# Crystals of two elements, Fermi velocity and formation energy

The table lists Fermi velocity and formation energy for 12 crystals of two elements, calculated with PBE+D3(BJ) in GPAW 26.7.0. Unlike the other values, the mean atomic mass is not computed. It is derived from the formula.

```
crystal             mean atomic mass (u)  mean Fermi velocity (×10⁵ m/s)  formation energy (eV/atom)
Ca2N (R-3m)                         31.4                             4.4                       -0.81
Al2Cu (I4/mmm)                      39.2                            11.3                       -0.09
AlSn (WC type)                      72.8                            12.5                        0.20
GaSe (zinc blende)                  74.3                             4.1                       -0.19
GeSe2 (CdI2 type)                   76.9                             3.3                       -0.17
ZrSe2 (fluorite)                    83.1                             3.2                       -1.05
NbSe2 (CdI2 type)                   83.6                             5.2                       -0.84
HfCl (R-3m)                        107.0                             2.6                       -1.37
PtAs2 (P-3m1)                      115.0                            10.5                       -0.18
RhTe2 (CdI2 type)                  119.4                             6.7                       -0.41
CuBi2 (I4/mmm)                     160.5                             8.8                        0.18
BiTe (rock salt)                   168.3                            12.1                       -0.08
```

Formation energy and Fermi velocity tend to rise together: where formation energy is higher, Fermi velocity is mostly higher. Compare GeSe2 and NbSe2: formation energy -0.17 eV/atom against -0.84 eV/atom, Fermi velocity 3.3 ×10⁵ m/s against 5.2 ×10⁵ m/s. Here the higher formation energy comes with a Fermi velocity that is lower. Likewise, CuBi2 has a higher formation energy than Al2Cu (0.18 eV/atom against -0.09 eV/atom) and still a lower Fermi velocity (8.8 ×10⁵ m/s against 11.3 ×10⁵ m/s). The highest formation energy belongs to AlSn, at 0.20 eV/atom. The lowest belongs to HfCl, at -1.37 eV/atom.